## Minimum direct gap and effective hole mass across a set of crystals of four elements

We calculated the minimum direct gap and effective hole mass of 10 crystals of four elements with PW91, using GPAW. The results are shown in the table below. The crystal structures used here were relaxed beforehand with a different method, PBEsol. The mean atomic mass is given for reference. It follows from the formula and is not something the calculations produce.

\begin{tabular}{lrrrr}
\hline
crystal & structure & minimum direct gap (eV) & hole mass (mₑ) & mean atomic mass (u) \\
\hline
YGa2InN4 & P3m1 & 0.83 & 0.7 & 49.9 \\
BeCd3Se2S2 & P3m1 & 0.92 & 0.4 & 71.0 \\
Ba2TiPbO6 & P4/mmm & 1.28 & 1.2 & 62.6 \\
AlGaInP3 & Imm2 & 1.51 & 0.2 & 50.7 \\
BaCaTi2O6 & P4mm & 2.34 & 1.4 & 36.9 \\
SrTi2PbO6 & P4mm & 2.43 & 1.5 & 48.7 \\
ZrGe2SnO6 & I4mm & 2.54 & 2.0 & 45.1 \\
ScInSi2O7 & C2 & 3.71 & 2.3 & 29.8 \\
NaMgHCl2 & P2/m & 4.57 & 1.8 & 23.8 \\
SiPbB2O6 & R-3 & 4.78 & 1.5 & 35.3 \\
\hline
\end{tabular}

The effective hole mass spans a range from 0.2 mₑ for AlGaInP3 up to 2.3 mₑ for ScInSi2O7. These are the smallest and largest values in the table. As a rule, crystals with a higher mean atomic mass have a smaller effective hole mass, though the rule does not hold in every case. ZrGe2SnO6 does not follow this pattern. Its mean atomic mass of 45.1 u is higher than the 35.3 u of SiPbB2O6, yet its effective hole mass, 2.0 mₑ, is larger than that of SiPbB2O6 (1.5 mₑ). If we pick out the 6 crystals that contain oxygen, their mean effective hole mass comes to 1.6 mₑ. The others have a mean effective hole mass of 0.8 mₑ.